# Point defects in crystals that contain tin: distance to the site's neighbours and change in volume per atom

The table below lists the distance to the site's neighbours and change in volume per atom of 18 point defects in crystals that contain tin. All values were calculated with PET-OMat-S in UPET 0.3.1.

```
crystal      crystal structure                      defect  mean distance to neighbours (Å)  change in volume (%)
NaSnSb                  P6_3mc  Te-doped, cell of 24 atoms                            3.289                 0.716
Sn3TeSe2                 P-3m1  Br-doped, cell of 24 atoms                            3.234                 0.476
SnPbTeS                    R3m                      25% Cl                            3.228                −0.626
SnSe                 rock salt  Ge-doped, cell of 32 atoms                            2.989                 0.385
Mg2CdSnSe4              P4/mmm                    6.25% Cl                            2.939                 0.720
MgSnSb2                    R3m  In-doped, cell of 28 atoms                            2.924                −0.286
SnPb2S3                  P-3m1  Bi-doped, cell of 24 atoms                            2.919                 0.506
HfSnTe4                   Imma                    6.25% Cl                            2.901                 0.547
Sn                     diamond   P-doped, cell of 32 atoms                            2.691                −1.146
SiSn9                      R3m                     3.7% Al                            2.653                −1.568
CuAgHgSnTe4                I-4  Pd-doped, cell of 40 atoms                            2.633                 0.465
Sc2SnS4                 P4/mmm                       25% N                            2.616                −7.457
MnCo2Sn                Heusler                      25% Ga                            2.495                −3.339
Si7Sn                       Cm                    7.14% Ga                            2.478                 1.173
Hf2SnC                P6_3/mmc   S-doped, cell of 32 atoms                            2.451                 1.897
Si6Ge3Sn                  Imm2  Ga-doped, cell of 30 atoms                            2.435                 0.664
ZnCdSn2O6                   R3  Cr-doped, cell of 40 atoms                            2.040                −1.083
Mg3ZnSn2O8                R-3m  Al-doped, cell of 28 atoms                            1.839                −2.992
```

The largest distance to the site's neighbours belongs to Te-doped NaSnSb (3.289 Å), and the smallest to Al-doped Mg3ZnSn2O8 (1.839 Å). In this table, the change in volume per atom and the distance to the site's neighbours are not related in any clear way. We can split the table into two groups: 3 crystals that contain selenium, with a mean distance to the site's neighbours of 3.054 Å, and the rest, with a mean of 2.639 Å.